The table below lists density, volume per atom and band gap for 18 crystals that contain oxygen, all calculated with r2SCAN+D3(BJ) in the unnamed plane-wave code.

| crystal | structure | density (g/cm³) | volume per atom (Å³) | band gap (eV) |
|---|---|---|---|---|
| H15C14SO | P-1 | 1.3 | 9.25 | 0.770 |
| H5C9SClO | P-1 | 1.8 | 10.98 | 1.421 |
| FeC5O5 | C2/c | 2.0 | 15.04 | 3.867 |
| LiPO2 | P3m1 | 2.5 | 11.77 | 1.758 |
| SrCaO4 | I422 | 4.3 | 12.45 | 3.302 |
| TiWO5 | I4mm | 4.3 | 17.20 | 1.094 |
| Ba2Sr2CaO5 | Cm | 5.3 | 17.94 | 2.869 |
| BaZnSO | Cmcm | 5.4 | 19.20 | 2.658 |
| Sr3ZrRuO7 | I4mm | 5.6 | 13.94 | 0.000 |
| ScZn2Ga3O8 | R-3m | 5.7 | 10.61 | 3.312 |
| Ca2TaSbO6 | I4/m | 5.9 | 13.48 | 1.758 |
| CdTiO3 | R3c | 6.2 | 11.17 | 3.054 |
| SiGeSn2O8 | P2/m | 6.3 | 10.19 | 2.427 |
| InCuO2 | P6_3/mmc | 6.5 | 13.53 | 0.703 |
| La2MgGeO6 | R-3 | 6.7 | 11.61 | 4.888 |
| HfGeO4 | I4_1/amd | 7.6 | 11.54 | 5.101 |
| HfO2 | rutile | 9.3 | 12.49 | 4.539 |
| ZrHf2WO8 | P-4m2 | 9.8 | 10.71 | 0.000 |

- Sr3ZrRuO7 and ScZn2Ga3O8 have nearly the same density (5.6 g/cm³ and 5.7 g/cm³), yet their band gap differs clearly, 0.000 eV against 3.312 eV.
- Density and band gap show no clear relation here.
- For the 3 entries that contain germanium, the mean band gap comes to 4.139 eV. The remaining crystals average 2.074 eV.